# Values of outward shift of the neighbours and maximum shift of a host atom for silicon vacancies

The table lists outward shift of the neighbours and maximum shift of a host atom for 12 silicon vacancies. All values were calculated with LDA in GPAW.

<table>
<tr><th>crystal</th><th>crystal structure</th><th>defect</th><th>mean outward shift of neighbours (Å)</th><th>max. shift of a host atom (Å)</th></tr>
<tr><td>Si3H</td><td>–</td><td>Si vacancy (site 2 of 3), sheet, cell of 31 atoms</td><td>−0.53</td><td>1.11</td></tr>
<tr><td>SiGe3</td><td>P6_3mc</td><td>Si vacancy, cell of 31 atoms</td><td>−0.30</td><td>0.68</td></tr>
<tr><td>Si2Ge</td><td>P3m1</td><td>Si vacancy (site 8 of 8), cell of 35 atoms</td><td>−0.31</td><td>0.58</td></tr>
<tr><td>Si2GeSn</td><td>Pmm2</td><td>Si vacancy (next to 2 Si and 2 Sn), +2% biaxial strain in the (001) plane, cell of 31 atoms</td><td>−0.26</td><td>0.47</td></tr>
<tr><td>Si9Ge</td><td>R3m</td><td>Si vacancy (site 4 of 9), cell of 29 atoms</td><td>−0.28</td><td>0.47</td></tr>
<tr><td>Si7Ge</td><td>R3m</td><td>Si vacancy (site 4 of 7), cell of 31 atoms</td><td>−0.14</td><td>0.39</td></tr>
<tr><td>SiGe</td><td>P3m1</td><td>Si vacancy (site 1 of 6), cell of 47 atoms</td><td>−0.17</td><td>0.38</td></tr>
<tr><td>WMoSi3Ge</td><td>P4mm</td><td>Si vacancy (next to 1 Ge, 1 Mo, 4 Si and 4 W), cell of 23 atoms</td><td>−0.03</td><td>0.18</td></tr>
<tr><td>SiC</td><td>zinc blende</td><td>Si vacancy, cell of 53 atoms</td><td>0.17</td><td>0.17</td></tr>
<tr><td>ZrBeSi</td><td>P6_3/mmc</td><td>Si vacancy, cell of 23 atoms</td><td>−0.11</td><td>0.11</td></tr>
<tr><td>RuSi</td><td>P2_13</td><td>Si vacancy, cell of 31 atoms</td><td>−0.04</td><td>0.10</td></tr>
<tr><td>NbW2MoSi8</td><td>P2/m</td><td>Si vacancy (next to 2 Nb, 5 Si and 3 W), cell of 23 atoms</td><td>−0.01</td><td>0.09</td></tr>
</table>

Where the outward shift of the neighbours is larger, the maximum shift of a host atom is mostly smaller. The Si vacancy in WMoSi3Ge and the Si vacancy in ZrBeSi go against this. The outward shift of the neighbours of the Si vacancy in WMoSi3Ge is larger, −0.03 Å against −0.11 Å. Yet its maximum shift of a host atom is larger, 0.18 Å against 0.11 Å. Of these crystals, the Si vacancy in Si3H has the largest maximum shift of a host atom, at 1.11 Å. The Si vacancy in NbW2MoSi8 has the smallest maximum shift of a host atom, at 0.09 Å.